Calculated formation energy and mean nearest-neighbour distance of crystals of two elements

For 9 crystals of two elements, the formation energy and mean nearest-neighbour distance were calculated with PBE using Quantum ESPRESSO. The results are collected in the following table. Mean atomic masses are included for reference. They follow from the formula and are not outputs of the calculations.

| crystal | structure | formation energy (eV/atom) | mean nearest-neighbour distance (Å) | mean atomic mass (u) |
|---|---|---|---|---|
| K4Sb3 | Cmcm | −0.433 | 3.30 | 74.52 |
| Mg2Bi | P6/mmm | 0.049 | 3.11 | 85.86 |
| SiPb | NiAs type | 0.578 | 2.96 | 117.64 |
| ZnPd3 | P6_3/mmc | −0.306 | 2.75 | 96.16 |
| MnPd | CsCl type | −0.234 | 2.70 | 80.68 |
| NiCu7 | Im-3m | 0.043 | 2.48 | 62.94 |
| MoP | P6_3/mmc | −0.661 | 2.46 | 63.46 |
| WS3 | P4/nmm | −0.107 | 2.23 | 70.00 |
| Ge3C5 | P-43m | 0.682 | 1.78 | 34.74 |

No crystal in the table exceeds the formation energy of Ge3C5, which is 0.682 eV/atom, and none falls below that of MoP, which is −0.661 eV/atom. In this table, the formation energy shows no clear dependence on the mean nearest-neighbour distance. Although the mean nearest-neighbour distance is almost identical for NiCu7 (2.48 Å) and MoP (2.46 Å), the formation energy is 0.043 eV/atom for the former and −0.661 eV/atom for the latter.